### Sheets that contain antimony: electron affinity and ionisation energy

For 7 sheets that contain antimony, electron affinity and ionisation energy were calculated with PBE0@PBE using GPAW. The results are given below. Prior to these calculations, all structures had been relaxed with r2SCAN.

```
crystal       electron affinity (eV)  ionisation energy (eV)
SbBrO                           4.40                    7.68
BiSbBr2O2                       4.35                    7.70
BaSb2Te4                        4.13                    5.99
Pb3BiSb5Te12                    3.95                    5.71
Sn3BiSb5Te12                    3.90                    5.38
Sb2Te3                          3.76                    5.41
B2SbN                           3.72                    5.26
```

Crystals with a larger electron affinity tend to have a higher ionisation energy as well. SbBrO and BiSbBr2O2 do not follow this tendency. SbBrO has the larger electron affinity (4.40 eV against 4.35 eV), but its ionisation energy is lower (7.68 eV against 7.70 eV). The ionisation energy ranges from 5.26 eV for B2SbN to 7.70 eV for BiSbBr2O2.